Crystals of space group R-3m: elastic constant C11 and mean nearest-neighbour distance

The table lists elastic constant C11 and mean nearest-neighbour distance for 12 crystals of space group R-3m. All values are calculated with PET-OMat-S in UPET.

| crystal | C11 (GPa) | mean nearest-neighbour distance (Å) |
|---|---|---|
| Pb2TeSe | 69.3 | 3.164 |
| ZrSn3S8 | 73.7 | 2.599 |
| Ge2Pb3Te5 | 73.8 | 3.130 |
| Sn5Se4S | 78.0 | 2.999 |
| BaAlAg2 | 79.5 | 2.906 |
| Li2GaNi3 | 162.0 | 2.527 |
| CrFeRh4Ge2 | 217.7 | 2.590 |
| Ta2Nb2WSi5 | 217.8 | 2.556 |
| ZrMn2Ru4Mo | 329.3 | 2.636 |
| Ta2Nb3N5 | 376.5 | 2.201 |
| Zr4TiN5 | 405.1 | 2.257 |
| SiGe5N8 | 487.7 | 1.924 |

Mean nearest-neighbour distance tends to fall as elastic constant C11 rises in this table. Against the trend, ZrMn2Ru4Mo has a higher elastic constant C11 than Li2GaNi3, 329.3 GPa against 162.0 GPa, while its mean nearest-neighbour distance of 2.636 Å is larger than the 2.527 Å of Li2GaNi3.